# Volume per atom and shear modulus for a set of crystals that contain phosphorus

Calculations with SevenNet-l3i5, performed in SevenNet, yield the volume per atom and shear modulus of the 12 crystals that contain phosphorus listed below. Unlike the other columns, the mean atomic mass is obtained from the formula and not from calculation.

```
crystal             volume per atom (Å³)  mean atomic mass (u)  shear modulus (GPa)
Ba3ZnP2O (P4/mmm)                 31.224                  79.3                   14
In4SbAs2P (R3m)                   30.568                  95.2                   20
Sr3Si2P4 (C2/c)                   25.219                  49.2                   25
In4AsP2N (R3m)                    24.237                  76.3                   28
CoAgP4 (P2_1/c)                   15.664                  48.4                   30
CuAgSi4P6 (Cm)                    18.578                  39.1                   32
Al2Ga3As2P3 (Imm2)                21.818                  50.6                   36
Ga5AsP4 (R3m)                     21.354                  54.7                   37
GaP (zinc blende)                 20.857                  50.3                   38
Al4AsP3 (R3m)                     21.398                  34.5                   39
Al3BAs2P2 (Pmm2)                  19.307                  37.9                   42
MnFeCo2P2 (Pmn2_1)                11.044                  48.4                   60
```

The highest shear modulus in the table belongs to MnFeCo2P2, with 60 GPa, and the lowest to Ba3ZnP2O, with 14 GPa. A higher shear modulus goes, as a rule, with a smaller volume per atom. Of Al4AsP3 and CoAgP4, it is Al4AsP3 that has the higher shear modulus (39 GPa, against 30 GPa for CoAgP4). Its volume per atom, however, is larger: 21.398 Å³ against 15.664 Å³.